Bismuth-doped crystals that contain oxygen and their maximum gap near the Fermi level and maximum atomic spin moment

We have now calculated the maximum gap near the Fermi level and maximum atomic spin moment for 16 bismuth-doped crystals that contain oxygen, using PBEsol in VASP, and the results are collected in the table.

| crystal | crystal structure | defect | max. gap near the Fermi level (eV) | max. spin moment of an atom (μB) |
|---|---|---|---|---|
| SiO2 | P4_12_12 | Bi-doped, cell of 24 atoms | 4.104 | 0.238 |
| HfSiO4 | F-43m | Bi-doped, cell of 24 atoms | 3.925 | 0.189 |
| BaSc2Se4O12 | P-1 | Bi-doped, cell of 38 atoms | 3.842 | 0.203 |
| Y2Si2O7 | P2_1/m | Bi-doped, cell of 44 atoms | 3.538 | 0.201 |
| HfO2 | P4_2/nmc | Bi-doped, cell of 48 atoms | 3.340 | 0.183 |
| Zr3HfO8 | Pmm2 | Bi-doped, cell of 24 atoms | 2.983 | 0.173 |
| V2Pb3O8 | C2 | Bi-doped, cell of 26 atoms | 2.555 | 0.238 |
| RbSn2P3O12 | R-3 | Bi-doped, cell of 36 atoms | 2.480 | 0.166 |
| KAlGeO4 | P31c | Bi-doped, cell of 42 atoms | 2.386 | 0.208 |
| GeO2 | P3_121 | Bi-doped, cell of 27 atoms | 1.875 | 0.185 |
| Ba2SnO4 | I4/mmm | Bi-doped, cell of 35 atoms | 1.813 | 0.175 |
| TiGeO3 | – | Bi-doped, sheet, cell of 30 atoms | 1.627 | 0.125 |
| Li2TiSiO5 | P4/nmm | Bi-doped, cell of 36 atoms | 1.446 | 0.192 |
| MgZnSn2O6 | R3 | Bi-doped, cell of 40 atoms | 0.990 | 0.155 |
| MnGeO3 | R-3 | Bi-doped, cell of 40 atoms | 0.820 | 4.368 |
| TiMnO3 | R3c | Bi-doped, cell of 40 atoms | 0.536 | 4.199 |

- Of the crystals in the table, Bi-doped SiO2 has the largest maximum gap near the Fermi level, at 4.104 eV, and Bi-doped TiMnO3 the smallest, at 0.536 eV.
- The maximum gap near the Fermi level and the maximum atomic spin moment don't seem to be connected in any clear way here.
- The mean maximum gap near the Fermi level is 1.203 eV among the 3 crystals that contain titanium and 2.665 eV among those that don't.